Listed below are 15 platinum-doped crystals that contain nickel with their change in volume per atom and substitution energy, as obtained from PET-OMat-S calculations in UPET 0.3.1.

| crystal | crystal structure | defect | change in volume (%) | substitution energy (eV) |
|---|---|---|---|---|
| HfNi5 | F-43m | Pt-doped, cell of 24 atoms | 1.2 | −1.03 |
| ZrNi2 | cubic Laves | Pt-doped, cell of 24 atoms | 1.7 | −0.97 |
| CoNiSi4 | P4/mmm | Pt-doped, cell of 24 atoms | 3.2 | −0.01 |
| FeNi4 | I4/m | Pt-doped, cell of 30 atoms | 1.7 | −0.24 |
| NiSi | P2_13 | Pt-doped, cell of 32 atoms | 2.0 | 0.30 |
| ThNi2 | cubic Laves | Pt-doped, cell of 24 atoms | 1.6 | −1.16 |
| NiS2 | Pa-3 | Pt-doped, cell of 24 atoms | 2.1 | 0.38 |
| In2Ni | I4/mcm | Pt-doped, cell of 24 atoms | 1.1 | −0.74 |
| Fe2Ni | I4/mmm | Pt-doped, −2% biaxial strain in the (001) plane, cell of 27 atoms | 0.7 | −0.21 |
| Ti5Ni4P4 | I4/m | Pt-doped, cell of 26 atoms | 2.0 | 0.32 |
| AlCo2Ni | I4/mmm | Pt-doped, cell of 32 atoms | 1.7 | −0.37 |
| CoNi2Si6 | P-3m1 | Pt-doped, cell of 36 atoms | 2.0 | −0.05 |
| Fe2CoNi | Pmm2 | Pt-doped, cell of 24 atoms | 1.5 | −0.29 |
| CaNi4Si2Pb | P-6m2 | Pt-doped, cell of 32 atoms | 1.5 | −0.52 |
| NiCu | WC type | Pt-doped, cell of 36 atoms | 1.4 | −0.45 |

Of all entries, Pt-doped NiS2 has the highest substitution energy, 0.38 eV, and Pt-doped ThNi2 the lowest substitution energy, −1.16 eV. Where the change in volume per atom is larger, the substitution energy is mostly higher as well. Against the trend, Pt-doped ZrNi2, although its change in volume per atom (1.7 %) is larger than that of Pt-doped Fe2Ni (0.7 %), has a substitution energy of −0.97 eV, which is lower than the −0.21 eV of Pt-doped Fe2Ni. The defects considered carry no charge. Atoms added or removed are exchanged with the pure elements.